For this comparison I took 16 crystals that contain sulfur and calculated their density and minimum direct gap with PBE, using VASP 6.6.1. I include the mean atomic mass for reference. It depends only on the formula.

| crystal | density (g/cm³) | mean atomic mass (u) | minimum direct gap (eV) |
|---|---|---|---|
| Ba3ZnP2S (P4/mmm) | 3.98 | 82 | 0.792 |
| GaHgS2Cl (P2/m) | 4.91 | 74 | 0.910 |
| Pb4Se3S (Pmmm) | 7.77 | 137 | 0.384 |
| ScTi2TlS6 (Pmm2) | 3.99 | 54 | 0.727 |
| Pb2SeS (Pmmn) | 7.63 | 131 | 0.440 |
| Mg3Se2S (P-6m2) | 3.61 | 44 | 1.824 |
| Cd2PbSe2S (P-3m1) | 6.99 | 104 | 0.933 |
| HfSO (half-Heusler) | 7.97 | 76 | 1.280 |
| Na4SnS4 (P-42_1c) | 2.55 | 38 | 2.083 |
| Mg2TeS (P-6m2) | 3.89 | 52 | 1.038 |
| La2PbS4 (I-42d) | 5.95 | 88 | 2.264 |
| K2S (antifluorite) | 1.76 | 37 | 2.489 |
| MgGeSeS (R3m) | 4.15 | 52 | 1.159 |
| NbAlCd2S6 (R3) | 4.10 | 54 | 1.056 |
| MgAl2S4 (spinel) | 2.56 | 30 | 2.567 |
| Cd2Pb2Se3S (Pm) | 7.25 | 114 | 0.609 |

The densities range from 1.76 g/cm³ for K2S up to 7.97 g/cm³ for HfSO. The mean atomic mass and the density largely move in step: the higher the one, the higher the other, as a rule. The tendency does not hold for Ba3ZnP2S compared with MgGeSeS. Although the mean atomic mass of Ba3ZnP2S is higher (82 u against 52 u), its density, 3.98 g/cm³, is lower than the 4.15 g/cm³ of MgGeSeS. I find the comparison between Ba3ZnP2S and MgGeSeS instructive. Ba3ZnP2S has the heavier atoms, but each takes up 34.089 Å³, against 20.802 Å³ in MgGeSeS. Since density is the mean atomic mass divided by the volume per atom, that larger volume is what makes Ba3ZnP2S the less dense crystal. A further case is Cd2PbSe2S compared with HfSO. Here Cd2PbSe2S has the higher mean atomic mass (104 u, against 76 u for HfSO), and still its density of 6.99 g/cm³ is lower than the 7.97 g/cm³ I obtained for HfSO. The atoms of Cd2PbSe2S are heavier on average, yet it is less dense than HfSO. The reason is that they take up more room: 24.613 Å³ per atom against 15.728 Å³. Density is the mean atomic mass divided by the volume per atom, so the extra volume more than cancels the extra mass. The 5 crystals that contain lead have a mean density of 7.12 g/cm³, the others one of 3.95 g/cm³.